## Calculated minimum direct gaps of crystals that contain silver

For 12 crystals that contain silver, the table gives minimum direct gaps. The values come from r2SCAN calculations that I run in VASP. Before these calculations, PBEsol serves to relax the crystal structures. The mean atomic mass is taken from the formula, not from the calculations.

\begin{tabular}{lrr}
\hline
crystal & minimum direct gap (eV) & mean atomic mass (u) \\
\hline
NaCo2AgO4 (C2/m) & 1.349 & 39.1 \\
Rb2LuAgI6 (Fm-3m) & 2.881 & 121.5 \\
AgCl (rock salt) & 3.745 & 71.7 \\
Ta2CuAgO6 (R32) & 0.923 & 62.9 \\
LiAg3O2 (Ibam) & 1.111 & 60.4 \\
Li2AgCl3 (Immm) & 4.276 & 38.0 \\
LiBeAgS2 (I-4m2) & 2.962 & 37.6 \\
BeAg2SiO4 (Pc) & 1.646 & 39.6 \\
AlAgSeS (I2\_12\_12\_1) & 2.104 & 61.5 \\
SrAgSF (P4/nmm) & 1.766 & 61.6 \\
Ga2CuAgO4 (P-6m2) & 1.529 & 46.9 \\
Cu2Ag3Cl5 (C2/m) & 1.039 & 62.8 \\
\hline
\end{tabular}

The minimum direct gap ranges from 0.923 eV for Ta2CuAgO6 up to 4.276 eV for Li2AgCl3. Sorting by minimum direct gap does not bring the mean atomic mass into any clear order in this set. The crystals that contain oxygen (5 of them) have a mean minimum direct gap of 1.312 eV, the others one of 2.682 eV.